This table collects calculated mean nearest-neighbour distance and minimum direct gap for 11 crystals of space group Imm2. The method throughout is r2SCAN+rVV10, and the program is VASP. The mean atomic mass needs no calculation of this kind, since it is fixed by the formula of each crystal.

| crystal | mean nearest-neighbour distance (Å) | mean atomic mass (u) | minimum direct gap (eV) |
|---|---|---|---|
| GeC3 | 1.64 | 27.2 | 0.868 |
| Al2GaP3 | 2.36 | 36.1 | 2.169 |
| LaLuAl2O6 | 1.97 | 46.4 | 4.918 |
| LuAlGaN3 | 2.08 | 52.3 | 2.430 |
| Al2GaAs3 | 2.45 | 58.1 | 2.007 |
| WMo3S8 | 2.40 | 60.7 | 1.668 |
| W3MoS8 | 2.40 | 75.3 | 1.727 |
| Ga3Sb2P | 2.46 | 80.6 | 0.526 |
| GaIn4As3P2 | 2.54 | 81.6 | 0.518 |
| WMo3Se8 | 2.53 | 92.0 | 1.379 |
| WMo3Te8 | 2.72 | 124.4 | 1.029 |

The largest mean nearest-neighbour distance in the table belongs to WMo3Te8 (2.72 Å). The smallest mean nearest-neighbour distance belongs to GeC3 (1.64 Å). Broadly, the mean atomic mass follows the mean nearest-neighbour distance: a larger mean nearest-neighbour distance mostly goes with a higher mean atomic mass. Compare Al2GaAs3 with W3MoS8: the mean nearest-neighbour distance of Al2GaAs3 is larger (2.45 Å against 2.40 Å), while its mean atomic mass is lower (58.1 u against 75.3 u). This runs against the tendency.